**Values of maximum gap near the Fermi level, outward shift of the neighbours and defect formation energy across point defects in crystals that contain aluminium**

For 13 point defects in crystals that contain aluminium, the maximum gap near the Fermi level, outward shift of the neighbours and defect formation energy were calculated with PBEsol using VASP 6.6.1 and are given below.

| crystal | crystal structure | defect | max. gap near the Fermi level (eV) | mean outward shift of neighbours (Å) | defect formation energy (eV) |
|---|---|---|---|---|---|
| Al2InB5N8 | I-4m2 | Al-on-B antisite (4-fold site), cell of 32 atoms | 2.99 | 0.19 | -1.27 |
| Sc7AlN8 | P2/m | N vacancy (site 1 of 4), cell of 31 atoms | 0.27 | 0.06 | 3.72 |
| Al6GaAs6P | Cm | P-on-As antisite (site 6 of 6), cell of 28 atoms | 1.30 | -0.07 | -0.19 |
| AlGaIn2O6 | R3 | Al-on-In antisite (site 1 of 2), cell of 40 atoms | 2.13 | -0.17 | -3.05 |
| GaAlN2 | C222 | Ga-on-Al antisite, −1.5% biaxial strain in the (110) plane, cell of 32 atoms | 2.75 | 0.05 | 1.80 |
| AlIn2N3 | Imm2 | Al-on-In antisite, cell of 30 atoms | 0.70 | -0.21 | -2.69 |
| Sc3Al2N5 | C2/m | N vacancy (site 1 of 3), cell of 29 atoms | 0.38 | 0.08 | 3.63 |
| Al2GaIn3N6 | P3m1 | In-on-Al antisite (site 2 of 2), cell of 36 atoms | 0.25 | 0.20 | 2.44 |
| AlGaO3 | R3c | Ga-on-Al antisite, cell of 40 atoms | 3.82 | 0.05 | 3.07 |
| Al2AsP | P-4m2 | As-on-P antisite, cell of 32 atoms | 1.13 | 0.06 | 0.27 |
| AlGa2AsP2 | P3m1 | Al-on-Ga antisite (next to 3 As and 1 P), cell of 24 atoms | 1.22 | 0.00 | -0.24 |
| Al4As3P | P-43m | Al-on-P antisite, cell of 64 atoms | 0.39 | 0.16 | 4.10 |
| ScAlIn2N4 | C2/m | Al-on-In antisite, cell of 32 atoms | 1.60 | -0.15 | -2.53 |

The largest outward shift of the neighbours belongs to the In-on-Al antisite in Al2GaIn3N6 (0.20 Å), the smallest to the Al-on-In antisite in AlIn2N3 (-0.21 Å). In most cases, the defect formation energy is higher where the outward shift of the neighbours is larger. The Al-on-B antisite in Al2InB5N8 departs from this trend: its outward shift of the neighbours of 0.19 Å exceeds the 0.05 Å of the Ga-on-Al antisite in AlGaO3, yet its defect formation energy of -1.27 eV is lower than the 3.07 eV of the Ga-on-Al antisite in AlGaO3.